Ionisation energy, band gap and electron affinity of films with (10-10) faces

Values for ionisation energy, band gap and electron affinity of 8 films with (10-10) faces come from RPBE calculations run in SIESTA. Geometries come from an earlier relaxation with PBEsol.

```
crystal	crystal structure	film	ionisation energy (eV)	band gap (eV)	electron affinity (eV)
K2GeF6(10-10)	P-3m1	14.6 Å	6.954	6.17	0.78
BN(10-10)	wurtzite	11.0 Å	6.328	3.86	2.47
MgS(10-10)	P6_3mc	6.9 Å	6.056	3.31	2.75
SiC(10-10)	P6_3mc	8.0 Å, H-capped	4.976	2.85	2.13
AlGa3In2As6(10-10)	P31m	6.1 Å	4.948	0.89	4.06
Ga3As2P(10-10)	P6_3mc	10.2 Å	4.721	1.15	3.57
Ge(10-10)	R-3	9.3 Å, H-capped	4.307	0.44	3.87
Sr4Se3S(10-10)	R-3m	6.3 Å	3.822	1.38	2.44
```

AlGa3In2As6(10-10) has the largest electron affinity (4.06 eV), K2GeF6(10-10) the smallest (0.78 eV). A larger electron affinity usually goes with a smaller band gap. BN(10-10) and SiC(10-10) go against this: BN(10-10) has the larger electron affinity (2.47 eV vs 2.13 eV), yet its band gap is larger (3.86 eV vs 2.85 eV). The electron affinity of BN(10-10) and Sr4Se3S(10-10) is nearly the same, 2.47 eV vs 2.44 eV, while the band gap is 3.86 eV vs 1.38 eV.